Crystals of two elements: minimum optical phonon frequency, band gap and density of states near the Fermi level

This page gathers minimum optical phonon frequency, band gap and density of states near the Fermi level for 15 crystals of two elements. None of these numbers are measured. They come from PBEsol calculations run in the unnamed code. The mean atomic mass column is not computed by the method. It is fixed by the formula of each crystal.

| crystal | structure | min. optical phonon at Γ (cm⁻¹) | band gap (eV) | mean atomic mass (u) | DOS within 0.2 eV of the Fermi level (states/eV per atom) |
|---|---|---|---|---|---|
| InAg5 | P-62m | 69.9 | 0.00 | 109 | 0.278 |
| BaAu5 | P6/mmm | 29.8 | 0.00 | 187 | 0.402 |
| Pd3Pt | Cu3Au type | 141.9 | 0.00 | 129 | 1.919 |
| InSn3 | I-42d | 19.8 | 0.00 | 118 | 0.420 |
| Cu2O | antifluorite | -324.4 | 0.00 | 48 | 1.401 |
| HfW2 | cubic Laves | 132.2 | 0.00 | 182 | 0.442 |
| Pt3Rh | Cu3Au type | 132.8 | 0.00 | 172 | 1.765 |
| Mg2B3 | C2/m | -94.7 | 0.00 | 16 | 0.430 |
| NiSn | NiAs type | 138.4 | 0.00 | 89 | 0.522 |
| RhSn2 | fluorite | 143.3 | 0.00 | 113 | 0.387 |
| HfMo2 | cubic Laves | 142.0 | 0.00 | 123 | 0.519 |
| TaRh | P4/nmm | 119.8 | 0.00 | 142 | 0.824 |
| PdTe | NiAs type | 78.0 | 0.00 | 117 | 0.474 |
| InSn | NiAs type | 76.0 | 0.00 | 117 | 0.507 |
| Pd2Pt7 | P-31m | 73.6 | 0.00 | 175 | 1.837 |

We do not see any clear link between minimum optical phonon frequency and mean atomic mass for these crystals. The highest minimum optical phonon frequency in the table belongs to RhSn2 (143.3 cm⁻¹). The lowest minimum optical phonon frequency belongs to Cu2O (-324.4 cm⁻¹). As a rule, PBEsol underestimates band gaps relative to measurement. Phonon frequencies below zero in this table are imaginary frequencies written with a minus sign. Any such frequency means the structure cannot be stable in this form.